Listed below are the surface energy and mean nearest-neighbour distance of 19 films with (010) faces that contain germanium, each of them calculated at the PET-OMat-S level with UPET.

```
crystal           crystal structure    film  surface energy (J/m²)  mean nearest-neighbour distance (Å)
Ge2Sb2Te5(010)                   Cm   6.1 Å                   0.06                                 2.79
Cu2GeS3(010)                     Cc  16.7 Å                   0.36                                 2.26
SiGe3SnPb2C(010)               Amm2  20.7 Å                   0.63                                 2.38
Si3Ge4C(010)                     Cm   3.8 Å                   0.67                                 2.11
YTlGe(010)                     Cmcm   5.2 Å                   0.93                                 3.03
PdGe(010)                      Pnma   7.2 Å                   0.96                                 2.49
NiPtGe2(010)                 P2_1/c  14.8 Å                   0.97                                 2.43
NiPdGe2(010)                 P2_1/m   5.2 Å                   1.09                                 2.38
Si6GeC(010)                      Cm   5.6 Å                   1.22                                 2.10
ZrSiGe(010)                    Fdd2   4.6 Å                   1.34                                 2.57
Ni2SiGe(010)                 P2_1/m   6.9 Å                   1.50                                 2.28
Co2Ge(010)                     Pnma   3.8 Å                   1.53                                 2.45
CoPtSiGe(010)                Pmc2_1  18.1 Å                   1.60                                 2.33
W3Si4Ge2(010)                  Fmm2  20.8 Å                   1.60                                 2.59
VWSi2Ge2(010)                  Cmmm   4.0 Å                   1.62                                 2.56
MgGeN2(010)                  Pna2_1  16.6 Å                   1.65                                 1.91
WSiGe(010)                     Pmmn   8.0 Å                   1.65                                 2.59
FeNiGe2(010)                 Pmn2_1  16.4 Å                   1.82                                 2.37
W2MoSi5Ge(010)                   Cm   6.9 Å                   1.93                                 2.57
```

Of all the crystals listed, YTlGe(010) shows the largest mean nearest-neighbour distance (3.03 Å), while the smallest mean nearest-neighbour distance belongs to MgGeN2(010) (1.91 Å). The mean nearest-neighbour distance offers little guidance as to the surface energy here, since the two show no clear connection across the table. Although the mean nearest-neighbour distance of Cu2GeS3(010) (2.26 Å) is almost identical to that of Ni2SiGe(010) (2.28 Å), the two differ markedly in surface energy, with 0.36 J/m² against 1.50 J/m².